### Crystals of three elements and their calculated density and mean nearest-neighbour distance

We calculated the density and mean nearest-neighbour distance of 16 crystals of three elements using PET-OMat-S as implemented in UPET, and the results are collected in the following table. The mean atomic mass is not a calculated result but follows directly from the chemical formula.

| crystal | structure | density (g/cm³) | mean atomic mass (u) | mean nearest-neighbour distance (Å) |
|---|---|---|---|---|
| Li2NiCl4 | Cmmm | 2.68 | 30.62 | 2.46 |
| Li5BiO | F-43m | 3.48 | 37.10 | 2.16 |
| Si6Ge5C | P1 | 3.86 | 45.31 | 2.20 |
| In2Si2O7 | C2/m | 4.83 | 36.16 | 1.73 |
| TaAl10Re | P312 | 5.66 | 53.08 | 2.75 |
| TiMoC2 | P3m1 | 6.58 | 41.96 | 2.17 |
| CdSnTe3 | R3m | 6.62 | 122.78 | 3.01 |
| ScIn2N3 | Immm | 6.97 | 52.77 | 2.30 |
| AgBiO2 | R-3m | 7.66 | 87.21 | 2.16 |
| BiFeO3 | R3m | 7.69 | 62.56 | 2.01 |
| In4NiAu | P4/mmm | 8.85 | 119.16 | 2.74 |
| ScAuC | P6_3mc | 9.17 | 84.65 | 2.31 |
| TaNbN2 | P3m1 | 9.36 | 75.47 | 2.00 |
| CePdBi | half-Heusler | 9.36 | 151.84 | 2.97 |
| Zn3Pt3Sn2 | Pm | 11.93 | 127.35 | 2.67 |
| InPt5P | P4/mmm | 16.48 | 160.17 | 2.56 |

Of all entries, InPt5P shows the highest density, 16.48 g/cm³, and Li2NiCl4 the lowest, 2.68 g/cm³. In general, a higher mean atomic mass goes along with a higher density in this set.

Not all pairs follow the trend. For CdSnTe3, the mean atomic mass is higher than for TaNbN2 (122.78 u against 75.47 u), while the density of CdSnTe3 (6.62 g/cm³) is lower than that of TaNbN2 (9.36 g/cm³). Despite heavier atoms, CdSnTe3 is less dense than TaNbN2. The reason is its larger volume per atom, 30.8 Å³ compared with 13.4 Å³ for TaNbN2.